Bismuth-doped crystals compared by substitution energy and distance to the site's neighbours

Here are 6 bismuth-doped crystals with their substitution energy and distance to the site's neighbours. Every value comes from a PET-OMat-S calculation in UPET.

```
crystal,crystal structure,defect,substitution energy (eV),mean distance to neighbours (Å)
Hg4TeSe3,P3m1,"Bi-doped, cell of 32 atoms",0.32,2.9860
Cu2ZnSnSe4,I-42m,"Bi-doped, cell of 32 atoms",0.80,2.8005
Si3Ge4Sn,Amm2,"Bi-doped, cell of 32 atoms",1.28,2.7482
Zn6TeSeS4,P3m1,"Bi-doped, cell of 48 atoms",1.58,2.6759
Ta3CN2,Amm2,"Bi-doped, cell of 36 atoms",7.41,2.4042
Hf2TiNbN4,P2/m,"Bi-doped, cell of 32 atoms",7.97,2.3663
```

Bi-doped Hg4TeSe3 has the largest distance to the site's neighbours in the table, 2.9860 Å, while Bi-doped Hf2TiNbN4 has the smallest, 2.3663 Å. Sorted by substitution energy, the crystals stand in exactly the reverse order of distance to the site's neighbours.